Crystals of two elements, volume per atom, maximum zone-centre phonon frequency without LO shift and minimum optical phonon frequency

For each of 11 crystals of two elements, the table gives volume per atom, maximum zone-centre phonon frequency without LO shift and minimum optical phonon frequency. These are r2SCAN results obtained with the unnamed plane-wave code.

| crystal | structure | volume per atom (Å³) | max. phonon at Γ, no LO shift (cm⁻¹) | min. optical phonon at Γ (cm⁻¹) |
|---|---|---|---|---|
| Ta2O5 | C2/c | 12.0 | 958.59 | 85.36 |
| Be2Ge | antifluorite | 12.8 | 376.13 | 372.68 |
| SiGe3 | P-3m1 | 22.0 | 474.21 | 58.26 |
| Al2S3 | R-3 | 17.7 | 455.98 | 171.15 |
| YN | P6_3/mmc | 17.1 | 438.52 | 161.55 |
| AlCu | WC type | 13.3 | 320.15 | 182.48 |
| TaCu2 | Immm | 13.7 | 215.04 | 115.01 |
| ZrAs | P6_3/mmc | 20.5 | 259.76 | 93.05 |
| TiCu | P4/nmm | 14.1 | 312.56 | 180.50 |
| Th3Ge2 | P4/mbm | 26.6 | 170.71 | 64.12 |
| LiAu | NiAs type | 18.5 | 335.56 | 79.33 |

Minimum optical phonon frequency and volume per atom tend to move in opposite directions: where minimum optical phonon frequency is higher, volume per atom is mostly smaller. Against the tendency: minimum optical phonon frequency 171.15 cm⁻¹ for Al2S3 and 85.36 cm⁻¹ for Ta2O5, volume per atom 17.7 Å³ and 12.0 Å³. The volume per atom of Al2S3 is thus larger despite its higher minimum optical phonon frequency. Of the crystals listed, Th3Ge2 has the largest volume per atom and Ta2O5 the smallest. Of the crystals listed, 3 contain copper. Their mean volume per atom is 13.7 Å³, against 18.4 Å³ for the others.